### Crystals of space group I2_12_12_1: density, mean nearest-neighbour distance and effective hole mass

The table below gives the density, mean nearest-neighbour distance and effective hole mass of 19 crystals of space group I2_12_12_1, which I calculated with r2SCAN in the unnamed code.

| crystal | density (g/cm³) | mean nearest-neighbour distance (Å) | hole mass (mₑ) |
|---|---|---|---|
| SbNO | 4.20 | 1.933 | 3.1 |
| MgSiSbAs | 3.89 | 2.501 | 0.2 |
| AsNO | 3.93 | 1.738 | 2.2 |
| ZnSnAsP | 5.04 | 2.443 | 0.1 |
| LiGaSeS | 3.61 | 2.360 | 0.6 |
| AlAgTeSe | 5.14 | 2.539 | 0.5 |
| ZnSiSbAs | 4.94 | 2.466 | 0.1 |
| MgGeAsP | 3.61 | 2.418 | 0.3 |
| MgSnAsP | 3.93 | 2.557 | 0.3 |
| PNO | 2.72 | 1.574 | 2.0 |
| ZnGeAsP | 4.78 | 2.375 | 0.2 |
| LiInSeS | 3.95 | 2.484 | 0.5 |
| MgPbAsP | 5.04 | 2.588 | 0.1 |
| AlAgSeS | 4.47 | 2.372 | 1.0 |
| LaHfNO2 | 8.67 | 2.175 | 1.2 |
| CdSnAsP | 5.20 | 2.568 | 0.1 |
| Al3AgAsPTe2 | 4.41 | 2.515 | 0.7 |
| ZnGeSbP | 5.04 | 2.448 | 0.1 |
| MgSiAsP | 2.98 | 2.359 | 0.3 |

- Where the mean nearest-neighbour distance is larger, the effective hole mass tends to be smaller.
- The tendency does not hold for Al3AgAsPTe2 and ZnGeAsP. Although Al3AgAsPTe2 has the larger mean nearest-neighbour distance, 2.515 Å compared with 2.375 Å, its effective hole mass of 0.7 mₑ is larger than the 0.2 mₑ of ZnGeAsP.
- Down the group, the mean nearest-neighbour distance grows steadily: PNO 1.574 Å, AsNO 1.738 Å, SbNO 1.933 Å.

The calculations do not establish that each of these crystals can be made, and some of them are purely hypothetical.